For 9 crystals that contain selenium, mean nearest-neighbour distance, minimum direct gap, effective electron mass and effective hole mass as calculated with r2SCAN+rVV10 using VASP 6.6.1.

| crystal | mean nearest-neighbour distance (Å) | minimum direct gap (eV) | electron mass (mₑ) | hole mass (mₑ) |
|---|---|---|---|---|
| Al2SeS (P-6m2) | 2.377 | 2.68 | 0.51 | 0.58 |
| Hf5Se7S3 (P3m1) | 2.615 | 1.51 | 0.53 | 0.29 |
| PtSn2Se3S3 (Cm) | 2.521 | 1.43 | 0.74 | 0.66 |
| Hf4SeS7 (P3m1) | 2.545 | 1.40 | 0.57 | 0.73 |
| Mo2TeSeS2 (P3m1) | 2.487 | 1.22 | 0.67 | 1.02 |
| Sn2SeS (Pmc2_1) | 2.663 | 1.20 | 0.25 | 0.54 |
| CdSe (zinc blende) | 2.648 | 1.00 | 0.09 | 0.22 |
| Sn4TeSeS2 (Pm) | 2.682 | 0.94 | 0.28 | 0.39 |
| Ge2Bi2Se5 (P-3m1) | 2.827 | 0.60 | 0.17 | 0.24 |

On the whole, the larger the effective hole mass, the larger the effective electron mass. An exception is Sn2SeS: its effective hole mass is larger than that of Hf5Se7S3 (0.54 mₑ against 0.29 mₑ), yet its effective electron mass is smaller (0.25 mₑ against 0.53 mₑ). Effective electron mass ranges from 0.09 mₑ for CdSe to 0.74 mₑ for PtSn2Se3S3.

These calculations do not show whether all of these crystals can be made. Some exist only on paper.